Below are calculated maximum atomic spin moment and density of states near the Fermi level for 9 point defects in crystals that contain molybdenum. The method throughout is PBE, and the code is SIESTA.

| crystal | crystal structure | defect | max. spin moment of an atom (μB) | DOS within 0.4 eV of the Fermi level (states/eV per atom) |
|---|---|---|---|---|
| Mo | bcc | 12.5% Fe | 2.352 | 0.75 |
| WMoN2 | P3m1 | 16.7% V | 0.485 | 0.71 |
| Al2CoMo | P4/mmm | Rh-doped, cell of 32 atoms | 0.417 | 0.65 |
| HfMoC | P3m1 | Mn-doped, cell of 27 atoms | 2.337 | 0.55 |
| MoN | P6_3/mmc | Mn-doped, cell of 32 atoms | 3.203 | 0.44 |
| Ti3Al2Mo3C4 | P3m1 | 16.7% Mn | 1.813 | 0.44 |
| TiNb2MoN4 | P-6m2 | Nb vacancy, cell of 31 atoms | 0.547 | 0.40 |
| NiMoP2 | P6_3/mmc | Mn-doped, cell of 32 atoms | 1.935 | 0.38 |
| HfV2MoO8 | Cmmm | Nb-doped, cell of 24 atoms | 1.583 | 0.37 |

Of all the entries, Mn-doped MoN has the largest maximum atomic spin moment, at 3.203 μB, and Rh-doped Al2CoMo has the smallest, at 0.417 μB. In this table, the density of states near the Fermi level and the maximum atomic spin moment show no clear relation to each other.